**A worked example: defect formation energy and density of states near the Fermi level in germanium vacancies in crystals that contain germanium**

Each row of the table is one of 7 germanium vacancies in crystals that contain germanium, and the columns give the defect formation energy and density of states near the Fermi level. These values were obtained by calculation with PBE in GPAW.

```
crystal	crystal structure	defect	defect formation energy (eV)	DOS within 0.4 eV of the Fermi level (states/eV per atom)
Ge3Sn	P6_3mc	Ge vacancy (next to 3 Ge and 1 Sn), cell of 31 atoms	1.8	0.16
Si3Ge3SnC	R3m	Ge vacancy (site 1 of 3), cell of 31 atoms	2.7	0.19
AlGeAsSe	P4/mmm	Ge vacancy, cell of 31 atoms	0.0	0.25
Ge2Sn	P3m1	Ge vacancy (next to 4 Ge), cell of 23 atoms	1.5	0.25
GeSn	zinc blende	Ge vacancy, cell of 31 atoms	1.7	0.27
MoGe2	I4/mmm	Ge vacancy, cell of 26 atoms	1.8	0.44
Ti9WGe6	Amm2	Ge vacancy (site 4 of 4), cell of 31 atoms	3.5	0.83
```

The defect formation energy and the density of states near the Fermi level do not follow each other in any clear way across these crystals. Each defect is neutral, and its energy is for atoms exchanged with the pure elements.